## Calculated values of densities for crystals of space group I4/mmm

Using VASP with PBEsol+D3(BJ), I obtained the densities of 17 crystals of space group I4/mmm, listed in the table below. The mean atomic mass follows from the formula alone and is not a result of the calculations.

```
crystal  density (g/cm³)  mean atomic mass (u)
I                    6.2                   127
CoO                  6.5                    37
HfH3                11.4                    45
MoSi2                6.5                    51
In                   7.8                   115
Cu                   9.7                    64
Ga3Sb                7.0                    83
Na                   1.2                    23
SnSe                 6.4                    99
LaC2                 5.6                    54
TiAl3                3.6                    32
Cs                   2.2                   133
WSi2                10.2                    80
Sn                   7.8                   119
CePd2P2              8.7                    83
Mg3Te                3.8                    50
Ga                   6.9                    70
```

Within this set, the density and the mean atomic mass vary without any evident connection. A similar density does not imply a similar mean atomic mass, as CoO and SnSe show: their densities are 6.5 g/cm³ and 6.4 g/cm³, their mean atomic masses 37 u and 99 u. In this set, the density is highest for HfH3 and lowest for Na.